# Summary of outward shift of the neighbours and maximum shift of a host atom in point defects in crystals that contain germanium

Using tblite 0.8.0 with GFN1-xTB, we computed outward shift of the neighbours and maximum shift of a host atom for 12 point defects in crystals that contain germanium. The values follow.

| crystal | crystal structure | defect | mean outward shift of neighbours (Å) | max. shift of a host atom (Å) |
|---|---|---|---|---|
| Si4Ge3Sn | P3m1 | Si vacancy (next to 1 Si and 3 Sn), cell of 31 atoms | -0.66 | 0.683 |
| Si4GeSnN8 | Pm | Si vacancy (site 3 of 4), cell of 27 atoms | -0.60 | 1.643 |
| Si3GeSn2 | Imm2 | Sn vacancy (next to 2 Si and 2 Sn), cell of 29 atoms | -0.57 | 0.689 |
| Si7Ge7Sn2 | C2 | Ge vacancy (site 4 of 4), cell of 31 atoms | -0.51 | 1.652 |
| Si2GeSn | P-4m2 | Sn vacancy, cell of 31 atoms | -0.48 | 0.658 |
| Si5Ge7 | Cm | Ge vacancy (site 2 of 7), cell of 23 atoms | -0.06 | 0.239 |
| SiGe3 | C2/m | Ge vacancy (site 6 of 6), cell of 31 atoms | -0.06 | 0.191 |
| SiGe | Amm2 | Si-on-Ge antisite (next to 1 Ge and 3 Si), −1.2% biaxial strain in the (100) plane, cell of 32 atoms | -0.04 | 0.046 |
| Si2GeN4 | Pm | N vacancy (site 4 of 8), cell of 27 atoms | -0.04 | 0.113 |
| Ge5Sn3 | P-43m | Sn-on-Ge antisite (next to 1 Ge and 3 Sn), cell of 32 atoms | 0.15 | 0.162 |
| Si11Ge2Sn3 | R3m | Sn-on-Ge antisite (next to 1 Si and 3 Sn), cell of 48 atoms | 0.16 | 0.173 |
| Si4GeSn3 | R3m | Sn-on-Si antisite (site 4 of 4), cell of 32 atoms | 0.19 | 0.425 |

Broadly, a crystal with a larger outward shift of the neighbours has a smaller maximum shift of a host atom. One case against the tendency is the Sn-on-Si antisite in Si4GeSn3 versus the Si-on-Ge antisite in SiGe: outward shift of the neighbours 0.19 Å against -0.04 Å, but maximum shift of a host atom 0.425 Å against 0.046 Å, so the maximum shift of a host atom of the Sn-on-Si antisite in Si4GeSn3 is larger.

Likewise, the Ge vacancy in Si7Ge7Sn2 has a larger outward shift of the neighbours than the Si vacancy in Si4Ge3Sn (-0.51 Å versus -0.66 Å) but a larger maximum shift of a host atom (1.652 Å versus 0.683 Å). Averaged over the 8 crystals that contain tin, the maximum shift of a host atom is 0.761 Å. For the rest it is 0.147 Å.